## Distance to the site's neighbours and substitution energy of point defects in crystals that contain copper

Below are 10 point defects in crystals that contain copper. For each one the distance to the site's neighbours and substitution energy were calculated with PBEsol, using the unnamed code.

| crystal | crystal structure | defect | mean distance to neighbours (Å) | substitution energy (eV) |
|---|---|---|---|---|
| MgCu2O3 | Pmmn | C-doped, cell of 48 atoms | 1.93 | 5.9 |
| LaCu7O12 | Im-3 | Pt-doped, cell of 40 atoms | 1.98 | -0.6 |
| Ba2CuHgS4 | P4/mmm | P-doped, cell of 32 atoms | 2.33 | 2.0 |
| GaCuSe2 | P3m1 | Al-doped, cell of 36 atoms | 2.45 | -0.5 |
| Cu2ZnSnS4 | Pmn2_1 | In-doped, cell of 32 atoms | 2.47 | 1.1 |
| Al5NiCu2Ag2 | Cm | Zn-doped, cell of 30 atoms | 2.59 | 0.3 |
| Cu4Pd | C2/m | Au-doped, cell of 30 atoms | 2.61 | 0.2 |
| Al4CuPt3 | R3 | Au-doped, cell of 32 atoms | 2.65 | -0.2 |
| InCuTe2 | I-42d | Cd-doped, cell of 32 atoms | 2.80 | 0.2 |
| GaCuTe2 | I-42d | Pb-doped, cell of 32 atoms | 2.96 | 1.1 |

Is the substitution energy related to the distance to the site's neighbours here? The table shows no clear link.

The defects are neutral. Their energies are for atoms exchanged with the pure elements.